Crystals of three elements: computed minimum direct gaps

Collected here are the minimum direct gaps of 14 crystals of three elements, as obtained from LDA (VWN) calculations in FLEUR. The crystal structures had been relaxed beforehand with PBEsol. Unlike the other columns, the mean atomic mass is not calculated but follows directly from the formula.

\begin{tabular}{lrrr}
\hline
crystal & structure & mean atomic mass (u) & minimum direct gap (eV) \\
\hline
Mg3ZnO4 & Pmm2 & 25.3 & 2.81 \\
YAl5N6 & P2/m & 25.7 & 1.83 \\
LaAlO3 & cubic perovskite & 42.8 & 3.55 \\
Sr3MgO4 & P4/mmm & 43.9 & 2.93 \\
Al4As3P & Pmm2 & 45.5 & 1.32 \\
VCu3S4 & P-43m & 46.2 & 1.39 \\
LaYO3 & P3m1 & 55.2 & 4.29 \\
YTaO4 & P-4m2 & 55.6 & 2.77 \\
Al2SbAs & P3m1 & 62.7 & 0.21 \\
Al3Sb2As & I-4m2 & 66.6 & 0.84 \\
VFeSb & half-Heusler & 76.2 & 0.94 \\
Al2GaSb3 & Imm2 & 81.5 & 0.76 \\
MgZn2Te3 & P3m1 & 89.6 & 1.18 \\
ZnCd3Se4 & P-43m & 89.8 & 0.47 \\
\hline
\end{tabular}

On the whole, a higher mean atomic mass goes with a smaller minimum direct gap in this table. Against this trend, LaYO3 has a higher mean atomic mass than YAl5N6 (55.2 u and 25.7 u), but a minimum direct gap that is larger, 4.29 eV as opposed to 1.83 eV. Averaged over the 5 crystals that contain oxygen, the minimum direct gap is 3.27 eV. For the remaining crystals the mean is 0.99 eV.